### Table of band gaps for crystals of space group Pmn2_1

This table lists the band gaps of 9 crystals of space group Pmn2_1, as calculated with PBE in PySCF. The column for mean atomic mass is derived from the formula alone.

| crystal | mean atomic mass (u) | band gap (eV) |
|---|---|---|
| In2TeSe | 109 | 0.631 |
| PdPtSiGe | 101 | 0.000 |
| Cs2InAuCl6 | 79 | 0.927 |
| Pd2SiGe | 78 | 0.000 |
| RuGeS | 69 | 0.649 |
| Al2SeS | 41 | 1.740 |
| ScVSi2 | 38 | 0.000 |
| Al3AsP2 | 36 | 1.361 |
| Si2GeC | 35 | 0.000 |

No clear relation between mean atomic mass and band gap can be seen in this table. Band gap averages 0.000 eV among the 4 crystals that contain silicon and 1.062 eV among the others. The mean atomic mass of Cs2InAuCl6 is 79 u, close to the 78 u of Pd2SiGe, yet the band gap is 0.927 eV against 0.000 eV.